The table lists 10 sheets that contain sulfur. For each, it gives the energy above the bulk and minimum direct gap. The values were calculated with PBE+D3(BJ) in VASP.

| crystal | form | energy above the bulk (J/m²) | minimum direct gap (eV) |
|---|---|---|---|
| ZrHf3Se7S | single layer | 0.44 | 0.492 |
| Bi2Se2S | 3 layers | 0.40 | 0.410 |
| Bi4SeS5 | 3 layers | 0.37 | 0.436 |
| In6TeSe2S3 | single layer | 0.29 | 1.555 |
| Sn4Se7S | single layer | 0.36 | 0.850 |
| HfTiS6 | single layer | 0.43 | 0.595 |
| TiWMoS6 | 2 layers | 0.59 | 0.229 |
| Hf3SeS5 | 3 layers | 0.42 | 1.487 |
| Sb6Te8S | 2 layers | 0.44 | 0.481 |
| Ga8Se5S3 | 2 layers | 0.30 | 1.708 |

A higher energy above the bulk generally went with a smaller minimum direct gap. This was a tendency, not a strict rule. Compare ZrHf3Se7S with Bi2Se2S. The energy above the bulk of ZrHf3Se7S was 0.44 J/m², that of Bi2Se2S was 0.40 J/m². The minimum direct gap came to 0.492 eV and 0.410 eV. So the minimum direct gap of ZrHf3Se7S was larger, against the tendency. Likewise, HfTiS6 did not follow the pattern when set against Bi4SeS5. Its energy above the bulk was higher: 0.43 J/m² compared with 0.37 J/m². Its minimum direct gap was nevertheless larger: 0.595 eV compared with 0.436 eV.